### Results table: density, mean nearest-neighbour distance and degree of spin polarisation near the Fermi level of crystals that contain oxygen

Below are 15 crystals that contain oxygen with their density, mean nearest-neighbour distance and degree of spin polarisation near the Fermi level, as calculated using VASP with PBE. The mean atomic mass is not a calculated result. It follows directly from the formula.

```
crystal                    mean atomic mass (u)  density (g/cm³)  mean nearest-neighbour distance (Å)  degree of spin polarisation (%)
Ba2CrNiO6 (P4/mmm)                         48.1              6.1                                 2.05                             17.6
LaCoSO2 (Pmm2)                             52.4              5.7                                 2.09                             20.7
TiTaPb2O6 (P4/mmm)                         73.9              9.3                                 2.16                             24.3
NiO (P4_2/mnm)                             37.3              5.2                                 1.92                             54.2
MoGeO4 (Cmmm)                              38.8              6.1                                 1.94                             73.0
MgCuO2 (Cm)                                30.0              4.1                                 1.97                             73.4
MnCrO4 (Cmmm)                              28.5              5.0                                 1.90                             77.5
NdO (P6_3/mmc)                             80.1              7.0                                 2.37                             91.8
Sc2AlRuO6 (R3)                             31.4              4.9                                 1.97                             98.0
DyBi2O4F (P4/mmm)                          82.9              8.6                                 2.38                             98.9
Cu2GeSnO6 (R3)                             41.4              6.3                                 1.98                             99.9
CrNiC2O6 (R-3)                             23.1              4.0                                 1.47                            100.0
CrPbO3 (cubic perovskite)                  61.4              8.7                                 2.10                            100.0
LiNiAsO4 (I-4)                             29.2              3.7                                 1.81                            100.0
NdGaO3 (cubic perovskite)                  52.4              7.5                                 2.10                            100.0
```

DyBi2O4F and Cu2GeSnO6 have nearly the same degree of spin polarisation near the Fermi level (98.9 % and 99.9 %) but clearly different mean atomic masses (82.9 u and 41.4 u). In this set, knowing the degree of spin polarisation near the Fermi level of a crystal says little about its mean atomic mass. Volumes from PBE tend to be slightly larger than measured ones, which makes the densities slightly too low.